**Computed densities of states near the Fermi level for a set of crystals that contain copper**

For 8 crystals that contain copper, the table gives the densities of states near the Fermi level as calculated with PBE. The calculations were run in VASP 6.6.1. The crystal structures used here were relaxed beforehand with PBEsol. The mean atomic mass in the table is not a result of the calculations. It follows directly from the chemical formula.

```
crystal     structure  DOS within 0.2 eV of the Fermi level (states/eV per atom)  mean atomic mass (u)
ZrCu             Cmcm                                                       0.93                    77
Co2Cu4Pt          R3m                                                       0.76                    81
TiAlCuAg         P4mm                                                       0.69                    62
Al4CuRu        P4/mmm                                                       0.46                    45
Al6Cu            C2/m                                                       0.39                    32
Al4CuRh          I422                                                       0.39                    46
Li4AlCu2Ag       R-3m                                                       0.35                    36
Al2Cu3           C2/m                                                       0.21                    49
```

In this table, a higher mean atomic mass mostly goes along with a higher density of states near the Fermi level. This does not hold for Al2Cu3 and Al6Cu. Although Al2Cu3 has the higher mean atomic mass of the two (49 u against 32 u), its density of states near the Fermi level is lower, at 0.21 states/eV per atom against 0.39 states/eV per atom.